## Formation energy, maximum atomic spin moment and volume per atom of crystals of three elements: calculated values

This table contains 8 crystals of three elements. For each, the formation energy, maximum atomic spin moment and volume per atom were calculated with PBE in VASP.

```
crystal	formation energy (eV/atom)	max. spin moment of an atom (μB)	volume per atom (Å³)
HfFeSi2 (Immm)	-0.685	0.00	14.0
NaNi3C (P6/mmm)	0.138	0.00	11.4
CaNi4Si (P6/mmm)	-0.377	0.00	13.9
Co2NiSi2 (P-4c2)	-0.130	0.45	12.1
MgTi2O4 (I4/mmm)	-2.207	0.91	11.1
MnFeB2 (Amm2)	-0.448	1.80	8.2
ScFeRh (Imma)	-0.534	2.20	15.5
Fe4SbP (P4mm)	-0.061	2.47	13.5
```

The mean maximum atomic spin moment is 0.15 μB among the 3 crystals that contain silicon and 1.48 μB among the others. Within this table, knowing the volume per atom of a crystal does not indicate its maximum atomic spin moment.